Calculated values of the volume per atom, density of states near the Fermi level and density are reported for 10 crystals that contain carbon. The unnamed code was used throughout, with r2SCAN as the method.

| crystal | structure | volume per atom (Å³) | DOS within 0.2 eV of the Fermi level (states/eV per atom) | density (g/cm³) |
|---|---|---|---|---|
| Si5GeC4 | P3m1 | 12.97 | 0.15 | 3.3 |
| VSi3C4 | P3m1 | 10.66 | 0.15 | 3.6 |
| Y6Al2C | Fm-3m | 25.39 | 0.67 | 4.4 |
| TaSi4Ge4C | Imm2 | 19.33 | 0.38 | 5.1 |
| SnC7 | P3m1 | 7.88 | 0.12 | 5.3 |
| Ti3MoC4 | I4/mmm | 10.11 | 0.29 | 5.9 |
| Zr2TiC3 | P-3m1 | 12.11 | 0.13 | 6.1 |
| Zn2Ni6C | Fm-3m | 10.48 | 0.18 | 8.7 |
| Mo2C | CdI2 type | 12.49 | 0.47 | 9.0 |
| Ta3AlC | Pm-3m | 15.56 | 1.27 | 12.4 |

The lowest density of states near the Fermi level is obtained for SnC7, with 0.12 states/eV per atom, and the highest for Ta3AlC, with 1.27 states/eV per atom. In most cases, the volume per atom is larger where the density of states near the Fermi level is higher. This tendency does not hold for Ti3MoC4 and Zr2TiC3. Although Ti3MoC4 has the higher density of states near the Fermi level of the two (0.29 states/eV per atom against 0.13 states/eV per atom), its volume per atom, 10.11 Å³, is smaller than that of Zr2TiC3, 12.11 Å³.